**Distance to the site's neighbours and change in volume per atom of point defects in crystals that contain aluminium**

The distance to the site's neighbours and change in volume per atom of 13 point defects in crystals that contain aluminium follow. They were calculated with VASP 6.6.1, using PBEsol.

| crystal | crystal structure | defect | mean distance to neighbours (Å) | change in volume (%) |
|---|---|---|---|---|
| AlGaIn2N4 | I-4 | Ge-doped, cell of 32 atoms | 1.89 | 0.5 |
| AlN | zinc blende | 12.5% Co | 1.93 | 0.4 |
| MgAlInO4 | Imma | Co-doped, cell of 28 atoms | 1.97 | −0.2 |
| Al4GaN5 | R3m | 5% O | 1.99 | 0.3 |
| AlGa2In2N5 | Imm2 | 10% C | 2.06 | 1.3 |
| AlGa3P4 | P-43m | Fe-doped, cell of 32 atoms | 2.26 | −0.9 |
| AlGa4Sb5 | R3m | Ge-doped, cell of 30 atoms | 2.46 | −1.6 |
| Al2Cu | antifluorite | 12.5% Ge | 2.49 | 0.2 |
| GaAlAs2 | P3m1 | Sn-doped, cell of 32 atoms | 2.64 | 2.1 |
| AlRu | CsCl type | 12.5% Sc | 2.66 | 2.7 |
| Al4GaSb5 | Imm2 | Hg-doped, cell of 30 atoms | 2.75 | 0.7 |
| TiTaAl2 | Cmmm | Hf-doped, cell of 36 atoms | 2.87 | 0.7 |
| SrAl2Ga2 | C2/m | 25% La | 3.41 | −1.1 |

There is no clear link between the distance to the site's neighbours and the change in volume per atom in these data. Of all entries, SrAl2Ga2 with 25% La has the largest distance to the site's neighbours: 3.41 Å. At the other end is Ge-doped AlGaIn2N4, with 1.89 Å.